**Calculated band gap and Poisson's ratio of crystals of space group R-3**

Using PBEsol as implemented in VASP, we computed the band gap and Poisson's ratio of 12 crystals of space group R-3. The table below summarizes these values.

| crystal | band gap (eV) | Poisson's ratio |
|---|---|---|
| LaMg2TaO6 | 4.3 | 0.285 |
| MgPdF6 | 1.9 | 0.173 |
| CdPdF6 | 1.8 | 0.265 |
| Mg6WSO12 | 3.0 | 0.275 |
| Al6MoO12 | 2.5 | 0.279 |
| CdSnF6 | 3.9 | 0.132 |
| Hf3GeO8 | 3.5 | 0.325 |
| Li8GeO6 | 4.2 | 0.238 |
| AlInS3 | 1.5 | 0.324 |
| LiBiH6 | 0.0 | 0.238 |
| SrSnB2O6 | 3.8 | 0.309 |
| AlInB2O6 | 4.0 | 0.276 |

The highest Poisson's ratio in the table belongs to Hf3GeO8 (0.325), and the lowest belongs to CdSnF6 (0.132). No clear connection between the band gap and the Poisson's ratio emerges from these values.